**Crystals that contain oxygen: mean nearest-neighbour distance, minimum optical phonon frequency and elastic constant C44**

In SevenNet, with SevenNet-l3i5, the mean nearest-neighbour distance, minimum optical phonon frequency and elastic constant C44 were calculated for 12 crystals that contain oxygen, and the table reports the results.

```
crystal           structure  mean nearest-neighbour distance (Å)  min. optical phonon at Γ (cm⁻¹)  C44 (GPa)
Cu2SiSnO4             P-3m1                               1.9687                             50.7       27.2
Zn3Cu2O5                R3m                               1.9838                             30.6        7.5
LiBiO3                 R-3c                               1.9738                           -151.7       63.5
EuAgO2                 R-3m                               2.1378                             83.8        9.4
Cu2SeO                 R-3m                               2.2717                           -216.6        2.7
HfGeO4                F-43m                               1.7790                            -39.9       23.6
ReMoO6               P4/mmm                               1.8974                           -189.2       54.1
ZrTiO2                  P-6                               2.1149                            119.4      107.7
BaTiO3     cubic perovskite                               2.1845                           -236.0      110.5
SrNb2PbO6            P4/mmm                               2.2071                             34.5       40.2
TaNbAg2O6             Fm-3m                               2.1668                           -132.3       52.2
ZrHfGe2O8             I-4m2                               1.8268                            123.3       79.9
```

For these crystals, knowing the elastic constant C44 says little about the mean nearest-neighbour distance.

Negative entries in the phonon table stand for imaginary frequencies. Where one appears, the structure is not stable in the form considered. Some of these crystals exist only on paper, and calculations like these do not tell whether all of them can be made.